**Crystals of space group P4/mmm: calculated mean nearest-neighbour distance and transverse speed of sound**

Calculations with PBEsol in VASP 6.6.1 give the mean nearest-neighbour distance and transverse speed of sound listed below for 16 crystals of space group P4/mmm.

```
crystal    mean nearest-neighbour distance (Å)  transverse speed of sound (km/s)
LuTiH4                                  1.9660                              2.83
ZnSnTe2                                 2.9937                              1.78
Sr2TiNbO6                               2.1238                              4.35
Co2IrMo                                 2.5798                              3.50
CaTaNO2                                 2.1533                              4.18
MnZn2                                   2.5088                              2.49
CaCuO2                                  2.0536                              3.79
BaPbTe2                                 3.3561                              1.65
LiNiH2                                  1.8159                              3.97
Ba2ZrHfO6                               2.2535                              3.75
HfTiPC                                  2.3405                              3.89
PtRh                                    2.7197                              2.69
CsCd4P3                                 2.7735                              1.80
AlCuRh2                                 2.5532                              3.04
LaPd2Pb                                 3.0351                              1.36
TiTaAl2                                 2.8006                              3.17
```

The highest transverse speed of sound in the table belongs to Sr2TiNbO6, at 4.35 km/s, and the lowest to LaPd2Pb, at 1.36 km/s. As a general tendency, the transverse speed of sound is lower where the mean nearest-neighbour distance is larger. An exception is found in HfTiPC and LuTiH4: although the mean nearest-neighbour distance of HfTiPC is larger (2.3405 Å against 1.9660 Å), its transverse speed of sound is higher than that of LuTiH4 (3.89 km/s against 2.83 km/s). Averaged over the 4 crystals that contain oxygen, the transverse speed of sound is 4.02 km/s. For the remaining crystals the mean is 2.68 km/s. Although the mean nearest-neighbour distance of CsCd4P3 (2.7735 Å) is close to that of TiTaAl2 (2.8006 Å), their transverse speed of sound differs clearly: 1.80 km/s against 3.17 km/s.